Below are 10 crystals of three elements. Their mean nearest-neighbour distance, transverse speed of sound and shear modulus come from MACE-MPA-0 calculations carried out in MACE.

```
crystal            mean nearest-neighbour distance (Å)  transverse speed of sound (km/s)  shear modulus (GPa)
MnGeO3 (R3c)                                    1.9495                               3.7                 73.9
Mn3GaC (Pm-3m)                                  2.0926                               3.6                 91.2
Sr3TiO5 (I4/mcm)                                2.1652                               2.8                 36.8
MnAl2Ni3 (I4/mmm)                               2.5013                               2.9                 53.1
NiCu2Pt (R-3m)                                  2.5445                               2.3                 65.4
Pt4SiGe (C2/m)                                  2.4672                               1.5                 34.2
NiPdSn4 (P4/mmm)                                2.7712                               1.6                 21.4
Pd3PtS4 (Fmmm)                                  2.3487                               1.9                 24.3
Zn3Cu2O5 (R3m)                                  1.9858                               2.2                 25.6
Ta5V5N12 (P321)                                 2.0476                               3.5                117.3
```

Of all entries, MnGeO3 has the highest transverse speed of sound (3.7 km/s) and Pt4SiGe has the lowest (1.5 km/s). The shear modulus and the transverse speed of sound tend to rise together: a higher shear modulus usually means a higher transverse speed of sound. The tendency does not hold for Pt4SiGe and Pd3PtS4. Although Pt4SiGe has the higher shear modulus, 34.2 GPa compared with 24.3 GPa, its transverse speed of sound of 1.5 km/s is lower than the 1.9 km/s of Pd3PtS4. The 3 crystals that contain manganese have a mean transverse speed of sound of 3.4 km/s, the others one of 2.3 km/s.